Listed below are 12 carbon vacancies in crystals that contain nitrogen and their density of states near the Fermi level and outward shift of the neighbours, each computed in VASP with PBE.

| crystal | crystal structure | defect | DOS within 0.4 eV of the Fermi level (states/eV per atom) | mean outward shift of neighbours (Å) |
|---|---|---|---|---|
| HfTi3CN3 | P4/mmm | C vacancy, cell of 31 atoms | 0.417 | 0.08 |
| Ti3CN2 | P-3m1 | C vacancy, cell of 23 atoms | 0.396 | 0.08 |
| Ti3Ta3C4N2 | P4mm | C vacancy (site 3 of 4), cell of 47 atoms | 0.377 | 0.09 |
| HfTi2CN2 | P3m1 | C vacancy, cell of 23 atoms | 0.374 | 0.07 |
| Hf4CN3 | Pm-3m | C vacancy, cell of 31 atoms | 0.320 | 0.06 |
| Ta3CN2 | P-6m2 | C vacancy, cell of 23 atoms | 0.304 | 0.03 |
| HfNbCN | P3m1 | C vacancy, cell of 35 atoms | 0.284 | 0.05 |
| Zr2CN | P-3m1 | C vacancy (site 1 of 2), cell of 35 atoms | 0.276 | 0.11 |
| Hf3CN2 | P-3m1 | C vacancy, cell of 23 atoms | 0.276 | 0.06 |
| Nb3W2C2N3 | P3m1 | C vacancy (site 1 of 2), cell of 39 atoms | 0.275 | 0.01 |
| Hf2CN | R-3m | C vacancy, cell of 27 atoms | 0.251 | 0.09 |
| Zr4C3N | R-3m | C vacancy (site 2 of 2), cell of 31 atoms | 0.240 | 0.07 |

The outward shifts of the neighbours and densities of states near the Fermi level in the table show no consistent connection. The outward shifts of the neighbours range from 0.01 Å for the C vacancy in Nb3W2C2N3 to 0.11 Å for the C vacancy in Zr2CN.